Films with (110) faces that contain rhodium: mean nearest-neighbour distance, density of states near the Fermi level and surface energy

This section looks at 7 films with (110) faces that contain rhodium. For each of them, the mean nearest-neighbour distance, density of states near the Fermi level and surface energy were calculated with PBEsol, using Quantum ESPRESSO 7.5.

\begin{tabular}{lrrrrr}
\hline
crystal & crystal structure & film & mean nearest-neighbour distance (Å) & DOS within 0.2 eV of the Fermi level (states/eV per atom) & surface energy (J/m²) \\
\hline
LiAl2Rh(110) & Heusler & 10.6 Å & 2.5375 & 0.419 & 1.51 \\
Li2GaRh(110) & F-43m & 8.4 Å & 2.4930 & 0.432 & 1.19 \\
Al2RhRu(110) & P4/mmm & 6.3 Å & 2.5478 & 0.792 & 2.46 \\
TiRh2W(110) & P4/mmm & 5.9 Å & 2.5694 & 0.960 & 2.84 \\
AlNiCuRh(110) & Pmm2 & 4.3 Å & 2.4978 & 1.006 & 1.69 \\
Co2Rh2Ru(110) & I4/mmm & 7.5 Å & 2.4314 & 1.397 & 2.88 \\
Rh(110) & fcc & 4.0 Å & 2.5170 & 2.126 & 2.83 \\
\hline
\end{tabular}

Among these crystals, the density of states near the Fermi level is highest for Rh(110) (2.126 states/eV per atom) and lowest for LiAl2Rh(110) (0.419 states/eV per atom). As a rough trend, the surface energy is higher for crystals whose density of states near the Fermi level is higher. Li2GaRh(110) and LiAl2Rh(110) go against this tendency. Li2GaRh(110) has the higher density of states near the Fermi level of the two (0.432 states/eV per atom against 0.419 states/eV per atom), but its surface energy (1.19 J/m²) is lower than that of LiAl2Rh(110) (1.51 J/m²).